Change in volume per atom, distance to the site's neighbours, density of states near the Fermi level and substitution energy of point defects in crystals that contain niobium

The table below has 6 point defects in crystals that contain niobium in it. The columns are change in volume per atom, distance to the site's neighbours, density of states near the Fermi level and substitution energy. None of it is measured. It all comes from r2SCAN runs in the unnamed code.

| crystal | crystal structure | defect | change in volume (%) | mean distance to neighbours (Å) | DOS within 0.4 eV of the Fermi level (states/eV per atom) | substitution energy (eV) |
|---|---|---|---|---|---|---|
| Ta2Nb4C3 | Cm | W-doped, cell of 27 atoms | -0.78 | 2.15 | 0.330 | 0.701 |
| NbN | WC type | Sn-doped, cell of 36 atoms | 1.12 | 2.37 | 0.238 | 5.428 |
| Nb2C | CdI2 type | Bi-doped, cell of 27 atoms | 1.80 | 2.58 | 0.368 | 4.225 |
| Nb | bcc | Ru-doped, cell of 32 atoms | -0.90 | 2.79 | 1.288 | -1.047 |
| TaNb3Al12 | P2/m | Ga-doped, cell of 32 atoms | 0.01 | 2.82 | 0.154 | 0.098 |
| Nb3Te | Pm-3n | I-doped, cell of 32 atoms | 0.05 | 2.96 | 0.517 | 2.190 |

Put the change in volume per atom next to the substitution energy. Mostly, when one goes up, so does the other. Here's an exception. The change in volume per atom of Bi-doped Nb2C, 1.80 %, is larger than the 1.12 % of Sn-doped NbN. Even so, the substitution energy of Bi-doped Nb2C is lower: 4.225 eV, where Sn-doped NbN has 5.428 eV. Which crystal has the highest substitution energy? That's Sn-doped NbN, at 5.428 eV. The lowest belongs to Ru-doped Nb, at -1.047 eV. A note on the defects. They are neutral. The energies refer to exchange of atoms with the pure elements.